### Calculated values of defect formation energy, density of states near the Fermi level and outward shift of the neighbours for point defects in crystals that contain yttrium

Using PBE in GPAW 26.7.0, we calculate the defect formation energy, density of states near the Fermi level and outward shift of the neighbours for each of 7 point defects in crystals that contain yttrium. The table shows the values.

```
crystal  crystal structure                                            defect  defect formation energy (eV)  DOS within 0.4 eV of the Fermi level (states/eV per atom)  mean outward shift of neighbours (Å)
YB4                 P4/mbm                       Y vacancy, cell of 39 atoms                           4.5                                                      0.142                                   0.0
Y2C2IBr                  –  Y vacancy (site 1 of 2), sheet, cell of 23 atoms                           4.0                                                      0.220                                   0.1
LiYGa4               P-6m2  Y-on-Ga antisite (7-fold site), cell of 36 atoms                           1.6                                                      0.275                                   0.3
YAlSi                 Cmcm                Y-on-Al antisite, cell of 36 atoms                           1.2                                                      0.368                                   0.1
YGa5Co              P4/mmm       Ga vacancy (12-fold site), cell of 27 atoms                           1.2                                                      0.393                                   0.0
YGa2                P6/mmm                      Ga vacancy, cell of 23 atoms                           1.5                                                      0.551                                  −0.3
Y2ZnRh              P4/mmm               Rh-on-Zn antisite, cell of 32 atoms                          −0.9                                                      0.660                                  −0.1
```

In most cases, a higher defect formation energy goes with a lower density of states near the Fermi level. The tendency does not hold for the Ga vacancy in YGa2 and the Y-on-Al antisite in YAlSi. Although the Ga vacancy in YGa2 has the higher defect formation energy of the two, 1.5 eV against 1.2 eV, its density of states near the Fermi level of 0.551 states/eV per atom is higher than the 0.368 states/eV per atom of the Y-on-Al antisite in YAlSi. The defect formation energy ranges from −0.9 eV for the Rh-on-Zn antisite in Y2ZnRh to 4.5 eV for the Y vacancy in YB4.

All defects here are neutral. Their energies assume that atoms are exchanged with the pure elements.